**Computed density, mean nearest-neighbour distance and band gap of crystals that contain strontium**

We ran AM05 calculations in VASP 6.6.1 on 7 crystals that contain strontium, and the table shows the resulting density, mean nearest-neighbour distance and band gap. The mean atomic mass in the table was not calculated but simply worked out from each formula.

```
crystal    structure  density (g/cm³)  mean nearest-neighbour distance (Å)  mean atomic mass (u)  band gap (eV)
SrF2        fluorite             4.27                                 2.51                 41.87            7.0
Sr2TaInO6      Fm-3m             6.89                                 2.17                 56.70            4.3
Sr2ZrHfO6     P4/mmm             6.43                                 2.22                 54.09            3.4
SrSc2TiO6        R32             4.25                                 1.96                 32.14            2.3
SrAl2InAs       P3m1             4.35                                 2.78                 66.27            0.0
Sr2NiCuP2      P-6m2             5.02                                 2.57                 59.90            0.0
SrPbP          P-6m2             6.31                                 3.02                108.60            0.0
```

As a rule of thumb for this table, a higher mean atomic mass goes along with a smaller band gap, though not in every case. The tendency does not hold for Sr2TaInO6 and SrSc2TiO6. Although the mean atomic mass of Sr2TaInO6 is higher (56.70 u against 32.14 u), its band gap is larger than that of SrSc2TiO6 (4.3 eV against 2.3 eV).